Shear modulus, transverse speed of sound and formation energy for a set of crystals of space group Amm2 that contain carbon

Below are the shear modulus, transverse speed of sound and formation energy for 15 crystals of space group Amm2 that contain carbon, calculated with PET-MAD-S 1.6 as implemented in UPET.

```json
[
  {"crystal": "LiBC5", "shear modulus (GPa)": 94.4, "transverse speed of sound (km/s)": 6.713, "formation energy (eV/atom)": -0.22},
  {"crystal": "Nb3V2CN4", "shear modulus (GPa)": 205.2, "transverse speed of sound (km/s)": 5.281, "formation energy (eV/atom)": -1.14},
  {"crystal": "Si22SnC", "shear modulus (GPa)": 57.7, "transverse speed of sound (km/s)": 4.675, "formation energy (eV/atom)": 0.08},
  {"crystal": "NbV2CN2", "shear modulus (GPa)": 137.3, "transverse speed of sound (km/s)": 4.602, "formation energy (eV/atom)": -0.82},
  {"crystal": "Hf3Nb5C8", "shear modulus (GPa)": 182.1, "transverse speed of sound (km/s)": 4.312, "formation energy (eV/atom)": -0.87},
  {"crystal": "Hf3Nb5C7N", "shear modulus (GPa)": 173.3, "transverse speed of sound (km/s)": 4.200, "formation energy (eV/atom)": -0.97},
  {"crystal": "Nb6SiC2N3", "shear modulus (GPa)": 126.6, "transverse speed of sound (km/s)": 4.124, "formation energy (eV/atom)": -0.72},
  {"crystal": "Ta2Nb3C2N3", "shear modulus (GPa)": 179.2, "transverse speed of sound (km/s)": 4.123, "formation energy (eV/atom)": -1.01},
  {"crystal": "TaNbVCN2", "shear modulus (GPa)": 148.1, "transverse speed of sound (km/s)": 3.997, "formation energy (eV/atom)": -0.92},
  {"crystal": "Hf3Nb5C5N3", "shear modulus (GPa)": 149.6, "transverse speed of sound (km/s)": 3.879, "formation energy (eV/atom)": -1.13},
  {"crystal": "Nb6Si2CN3", "shear modulus (GPa)": 92.5, "transverse speed of sound (km/s)": 3.609, "formation energy (eV/atom)": -0.56},
  {"crystal": "Ge7C", "shear modulus (GPa)": 41.5, "transverse speed of sound (km/s)": 2.840, "formation energy (eV/atom)": 0.40},
  {"crystal": "GeSn4C3", "shear modulus (GPa)": 45.6, "transverse speed of sound (km/s)": 2.651, "formation energy (eV/atom)": 0.78},
  {"crystal": "Y2Re4SiGeC2", "shear modulus (GPa)": 73.7, "transverse speed of sound (km/s)": 2.580, "formation energy (eV/atom)": -0.48},
  {"crystal": "GePb4C3", "shear modulus (GPa)": 30.5, "transverse speed of sound (km/s)": 1.861, "formation energy (eV/atom)": 1.25}
]
```

The formation energy and the shear modulus broadly run against each other here: where the first is higher, the second is usually lower. One pair that goes against the trend is Hf3Nb5C8 and Hf3Nb5C5N3. The formation energy is -0.87 eV/atom for Hf3Nb5C8 and -1.13 eV/atom for Hf3Nb5C5N3, while the shear modulus is 182.1 GPa and 149.6 GPa, so the shear modulus of Hf3Nb5C8 is higher despite its higher formation energy. Of all the entries, GePb4C3 shows the highest formation energy (1.25 eV/atom) and Nb3V2CN4 the lowest (-1.14 eV/atom).